# Distance to the site's neighbours, density of states near the Fermi level and change in volume per atom computed for point defects in crystals that contain zinc

Table 1 gives calculated values of distance to the site's neighbours, density of states near the Fermi level and change in volume per atom for 6 point defects in crystals that contain zinc. The calculations used r2SCAN and were run in the unnamed plane-wave code.

| crystal | crystal structure | defect | mean distance to neighbours (Å) | DOS within 0.4 eV of the Fermi level (states/eV per atom) | change in volume (%) |
|---|---|---|---|---|---|
| BaZn2P2 | I4/mmm | 25% Ga | 2.4558 | 0.2 | 1.65 |
| ZnNiSe2 | R-3m | In-doped, −1.6% biaxial strain in the (0001) plane, cell of 28 atoms | 2.7490 | 0.6 | 1.43 |
| BaZnPdSb2 | P4/nmm | Bi-doped, cell of 30 atoms | 2.8288 | 0.3 | 0.63 |
| Y2ZnPt | P4/mmm | Al-doped, cell of 32 atoms | 3.2761 | 0.5 | 0.37 |
| HfZn2 | cubic Laves | W-doped, cell of 24 atoms | 2.9859 | 0.8 | -2.14 |
| LaZn | CsCl type | Zr-doped, cell of 32 atoms | 2.9576 | 0.9 | -2.22 |

Where the change in volume per atom is larger, the distance to the site's neighbours is usually smaller. Al-doped Y2ZnPt runs against this tendency when compared with Zr-doped LaZn. Its change in volume per atom is larger, with 0.37 % as opposed to -2.22 %. Its distance to the site's neighbours, however, is larger, with 3.2761 Å as opposed to 2.9576 Å. The distance to the site's neighbours ranges from 2.4558 Å for BaZn2P2 with 25% Ga to 3.2761 Å for Al-doped Y2ZnPt.